# Maximum zone-centre phonon frequency without LO shift, elastic constant C12 and elastic constant C13 of crystals of space group P3m1 that contain lead

Listed are 16 crystals of space group P3m1 that contain lead and their maximum zone-centre phonon frequency without LO shift, elastic constant C12 and elastic constant C13. The calculations used MACE-MPA-0 and were carried out in MACE.

\begin{tabular}{lrrr}
\hline
crystal & max. phonon at Γ, no LO shift (cm⁻¹) & C12 (GPa) & C13 (GPa) \\
\hline
BaSrSnPbO6 & 564.94 & 4.7 & -24 \\
ZnPbSeS & 224.41 & 25.3 & 13 \\
ZnPbS2 & 275.14 & 25.4 & 20 \\
Si5SnPbC5 & 784.84 & 85.2 & 22 \\
SiGe2Pb3 & 251.58 & 29.2 & 25 \\
Mg5PbSe6 & 287.07 & 34.9 & 29 \\
Si4Ge2PbC3 & 795.94 & 72.2 & 32 \\
SiGePb & 358.96 & 39.0 & 34 \\
Ge5Pb & 248.30 & 38.3 & 35 \\
SiGePbC & 567.17 & 47.9 & 39 \\
GePbC & 588.49 & 41.7 & 40 \\
Si5Ge5Pb2 & 390.07 & 40.1 & 42 \\
Mo5Ge6Pb & 198.81 & 57.2 & 63 \\
Hf2SnPb3O9 & 739.93 & 93.9 & 77 \\
ZrHfNbPb3O9 & 680.84 & 97.8 & 81 \\
Si7PbC8 & 851.83 & 120.1 & 102 \\
\hline
\end{tabular}

Among these crystals, Si7PbC8 has the highest maximum zone-centre phonon frequency without LO shift (851.83 cm⁻¹) and Mo5Ge6Pb the lowest maximum zone-centre phonon frequency without LO shift (198.81 cm⁻¹). There is a broad trend in the table. A higher maximum zone-centre phonon frequency without LO shift tends to go with a higher elastic constant C12, though not in every case. Not every crystal fits. BaSrSnPbO6 has the higher maximum zone-centre phonon frequency without LO shift (564.94 cm⁻¹, against 198.81 cm⁻¹ for Mo5Ge6Pb) but the lower elastic constant C12 (4.7 GPa, against 57.2 GPa). Crystals that contain carbon, 5 in all, average 717.65 cm⁻¹ in maximum zone-centre phonon frequency without LO shift, against 383.64 cm⁻¹ for the rest.